## Formation energy, volume per atom, orbital moment of the most magnetic element and density across crystals of space group R-3m

We calculate the formation energy, volume per atom, orbital moment of the most magnetic element and density of 10 crystals of space group R-3m with PBEsol in VASP and collect the values in the table below.

```json
[
  {"crystal": "Co5Cu3", "formation energy (eV/atom)": 0.146, "volume per atom (Å³)": 10.7, "orbital moment of the most magnetic element (μB)": 0.070, "density (g/cm³)": 9.38},
  {"crystal": "Al2Fe4Co", "formation energy (eV/atom)": -0.270, "volume per atom (Å³)": 11.2, "orbital moment of the most magnetic element (μB)": 0.042, "density (g/cm³)": 7.12},
  {"crystal": "CoAg", "formation energy (eV/atom)": 0.451, "volume per atom (Å³)": 13.7, "orbital moment of the most magnetic element (μB)": 0.094, "density (g/cm³)": 10.10},
  {"crystal": "BaSrMn2F12", "formation energy (eV/atom)": -3.020, "volume per atom (Å³)": 12.9, "orbital moment of the most magnetic element (μB)": -0.022, "density (g/cm³)": 4.52},
  {"crystal": "In2Fe4Co", "formation energy (eV/atom)": 0.119, "volume per atom (Å³)": 13.4, "orbital moment of the most magnetic element (μB)": 0.058, "density (g/cm³)": 9.09},
  {"crystal": "Fe5Cu3", "formation energy (eV/atom)": 0.166, "volume per atom (Å³)": 11.2, "orbital moment of the most magnetic element (μB)": 0.065, "density (g/cm³)": 8.72},
  {"crystal": "InFe6Si", "formation energy (eV/atom)": -0.078, "volume per atom (Å³)": 11.8, "orbital moment of the most magnetic element (μB)": 0.045, "density (g/cm³)": 8.41},
  {"crystal": "Fe6SiPb", "formation energy (eV/atom)": 0.036, "volume per atom (Å³)": 12.1, "orbital moment of the most magnetic element (μB)": 0.041, "density (g/cm³)": 9.75},
  {"crystal": "Ga2Fe4Co", "formation energy (eV/atom)": -0.161, "volume per atom (Å³)": 11.4, "orbital moment of the most magnetic element (μB)": 0.046, "density (g/cm³)": 8.77},
  {"crystal": "Fe6Si", "formation energy (eV/atom)": -0.216, "volume per atom (Å³)": 10.7, "orbital moment of the most magnetic element (μB)": 0.039, "density (g/cm³)": 8.02}
]
```

The table shows a tendency for the formation energy to increase with the orbital moment of the most magnetic element. Compare Ga2Fe4Co with Fe6SiPb: Ga2Fe4Co has the higher orbital moment of the most magnetic element (0.046 μB versus 0.041 μB) but the lower formation energy (-0.161 eV/atom versus 0.036 eV/atom).